This entry holds the formation energy, density and volume per atom of 10 crystals of space group Cm, as calculated with PBE in VASP 6.6.1. Unlike the other columns, the mean atomic mass is taken from the formula rather than calculated.

```json
[
  {"crystal": "Cu3AgPt", "formation energy (eV/atom)": -0.01, "density (g/cm³)": 11.75, "mean atomic mass (u)": 99, "volume per atom (Å³)": 13.949},
  {"crystal": "CdRh2Ge2Pb", "formation energy (eV/atom)": -0.13, "density (g/cm³)": 9.91, "mean atomic mass (u)": 112, "volume per atom (Å³)": 18.727},
  {"crystal": "AlGa5Sb5P", "formation energy (eV/atom)": -0.18, "density (g/cm³)": 4.95, "mean atomic mass (u)": 85, "volume per atom (Å³)": 28.379},
  {"crystal": "In3AsP2", "formation energy (eV/atom)": -0.23, "density (g/cm³)": 4.85, "mean atomic mass (u)": 80, "volume per atom (Å³)": 27.470},
  {"crystal": "AlIn3As4", "formation energy (eV/atom)": -0.29, "density (g/cm³)": 4.98, "mean atomic mass (u)": 84, "volume per atom (Å³)": 27.963},
  {"crystal": "Al2Ga3InAs2N4", "formation energy (eV/atom)": -0.31, "density (g/cm³)": 5.28, "mean atomic mass (u)": 49, "volume per atom (Å³)": 15.310},
  {"crystal": "Al6SbAs3P2", "formation energy (eV/atom)": -0.46, "density (g/cm³)": 3.35, "mean atomic mass (u)": 48, "volume per atom (Å³)": 23.561},
  {"crystal": "TiTa4NbC6", "formation energy (eV/atom)": -0.71, "density (g/cm³)": 11.70, "mean atomic mass (u)": 78, "volume per atom (Å³)": 11.080},
  {"crystal": "Y2GaInN4", "formation energy (eV/atom)": -0.72, "density (g/cm³)": 6.44, "mean atomic mass (u)": 52, "volume per atom (Å³)": 13.495},
  {"crystal": "HfTiCN", "formation energy (eV/atom)": -1.35, "density (g/cm³)": 9.44, "mean atomic mass (u)": 63, "volume per atom (Å³)": 11.102}
]
```

On the whole, the volume per atom falls as the density rises: where the density is higher, the volume per atom is mostly smaller. Compare Cu3AgPt and HfTiCN: density 11.75 g/cm³ and 9.44 g/cm³, volume per atom 13.949 Å³ and 11.102 Å³. Here the crystal with the higher density has the larger volume per atom, against the trend. Density is mean atomic mass divided by volume per atom. For Cu3AgPt the volume per atom is larger than for HfTiCN, but the mean atomic mass is 99 u compared with 63 u. The heavier atoms are therefore what makes Cu3AgPt the denser crystal. CdRh2Ge2Pb and Y2GaInN4 form another exception: CdRh2Ge2Pb has the higher density (9.91 g/cm³ against 6.44 g/cm³), yet its volume per atom, 18.727 Å³, is larger than the 13.495 Å³ of Y2GaInN4. The higher density of CdRh2Ge2Pb compared with Y2GaInN4 is explained by atomic mass alone. Its atoms weigh 112 u on average, against 52 u for Y2GaInN4, and this outweighs its larger volume per atom, because density is mean atomic mass over volume per atom.